## Computed maximum gap near the Fermi level, substitution energy, distance to the site's neighbours and change in volume per atom across point defects in crystals that contain tin

So far, 7 point defects in crystals that contain tin have been calculated with r2SCAN in VASP, and their maximum gap near the Fermi level, substitution energy, distance to the site's neighbours and change in volume per atom are listed in the table.

| crystal | crystal structure | defect | max. gap near the Fermi level (eV) | substitution energy (eV) | mean distance to neighbours (Å) | change in volume (%) |
|---|---|---|---|---|---|---|
| Cd2GeSn2O8 | C2/m | Cr-doped, cell of 26 atoms | 0.557 | -0.797 | 1.9499 | -2.94 |
| SnSiO4 | Cmmm | Ga-doped, cell of 24 atoms | 3.378 | 0.758 | 1.9781 | -2.04 |
| Ba2TiSnO6 | Fm-3m | In-doped, cell of 40 atoms | 3.401 | 2.039 | 2.1575 | 1.18 |
| Sn3N4 | P31c | S-doped, cell of 28 atoms | 0.411 | -0.022 | 2.5019 | 3.30 |
| TiSn3SeS7 | Cm | In-doped, cell of 24 atoms | 0.724 | 0.424 | 2.6324 | -0.08 |
| Si4Ge5Sn | Cm | Bi-doped, cell of 30 atoms | 0.398 | 1.358 | 2.7361 | 2.83 |
| YNbNi2Sn2 | R3m | Ca-doped, cell of 24 atoms | 0.361 | 1.212 | 3.0121 | 0.58 |

Ranked by maximum gap near the Fermi level, In-doped Ba2TiSnO6 stands at the top with 3.401 eV and Ca-doped YNbNi2Sn2 at the bottom with 0.361 eV. With some exceptions, the crystals whose distance to the site's neighbours is larger show a smaller maximum gap near the Fermi level.

For In-doped Ba2TiSnO6 and Cr-doped Cd2GeSn2O8, things go the other way: In-doped Ba2TiSnO6 leads in distance to the site's neighbours with 2.1575 Å against 1.9499 Å, but its maximum gap near the Fermi level is larger, at 3.401 eV compared with 0.557 eV. On average, the maximum gap near the Fermi level comes to 2.445 eV for the 3 crystals that contain oxygen, against 0.473 eV for the rest.

The defects are neutral, and their energies are for atoms exchanged with the pure elements.